**Computed formation energy, density and lattice parameter a of crystals of space group P-6m2 that contain nitrogen**

Using Quantum ESPRESSO with LDA, we calculated the formation energy, density and lattice parameter a of 10 crystals of space group P-6m2 that contain nitrogen. Here are the numbers.

| crystal | formation energy (eV/atom) | density (g/cm³) | a (Å) |
|---|---|---|---|
| ScAlN2 | -1.788 | 3.677 | 3.485 |
| B2SbN | 1.531 | 4.397 | 3.308 |
| Zr2TiNbN4 | -1.948 | 7.427 | 3.027 |
| NbVN2 | -1.527 | 7.611 | 2.819 |
| Zr2HfNbN4 | -1.986 | 9.530 | 3.076 |
| Zr5Hf3N8 | -2.152 | 10.042 | 3.127 |
| TiTaN2 | -1.830 | 10.997 | 2.915 |
| TaVN2 | -1.537 | 11.495 | 2.819 |
| TaWN2 | -1.025 | 16.032 | 2.870 |
| TaW2N3 | -0.847 | 16.209 | 2.860 |

As a rule of thumb for this table, the larger the lattice parameter a, the lower the density, although the trend is not strict. For TiTaN2 against NbVN2 it works the other way: the larger lattice parameter a belongs to TiTaN2 (2.915 Å against 2.819 Å), but the density of TiTaN2 is higher (10.997 g/cm³ against 7.611 g/cm³). The same happens with Zr5Hf3N8 and Zr2TiNbN4. The lattice parameter a of Zr5Hf3N8, at 3.127 Å, is larger than the 3.027 Å of Zr2TiNbN4, but the density of Zr5Hf3N8 is higher, at 10.042 g/cm³ against 7.427 g/cm³. The mean lattice parameter a is 2.866 Å for the group of 4 crystals that contain tantalum, against 3.140 Å outside that group.